The table lists maximum zone-centre phonon frequency without LO shift, density and minimum optical phonon frequency for 7 crystals that contain oxygen. All values were calculated at the MACE-MPA-0 level with MACE.

| crystal | max. phonon at Γ, no LO shift (cm⁻¹) | density (g/cm³) | min. optical phonon at Γ (cm⁻¹) |
|---|---|---|---|
| Ti2AlGa3O9 (P-3m1) | 903.4 | 4.26 | -260.1 |
| NaAgO (P4/nmm) | 361.4 | 5.34 | -116.3 |
| BaZrAl2O6 (P2_1/c) | 934.2 | 4.41 | -55.0 |
| ZnHgO2 (P3m1) | 519.0 | 8.17 | 34.6 |
| Zn3CdSiSnO8 (R3m) | 721.6 | 5.92 | 51.6 |
| Zr4HfO10 (R-3m) | 630.5 | 6.87 | 71.2 |
| HfTiSn2O8 (P-1) | 745.8 | 6.75 | 77.7 |

Of all entries, ZnHgO2 has the highest density, 8.17 g/cm³. Ti2AlGa3O9 has the lowest one, 4.26 g/cm³. On the whole, the minimum optical phonon frequency is higher in crystals whose density is higher. The tendency does not hold for ZnHgO2 compared with HfTiSn2O8. ZnHgO2 has the higher density, 8.17 g/cm³ against 6.75 g/cm³. Its minimum optical phonon frequency of 34.6 cm⁻¹ is still lower than the 77.7 cm⁻¹ of HfTiSn2O8.

The table follows the usual convention of writing imaginary phonon frequencies as negative values. A structure with such a frequency is not stable in this form.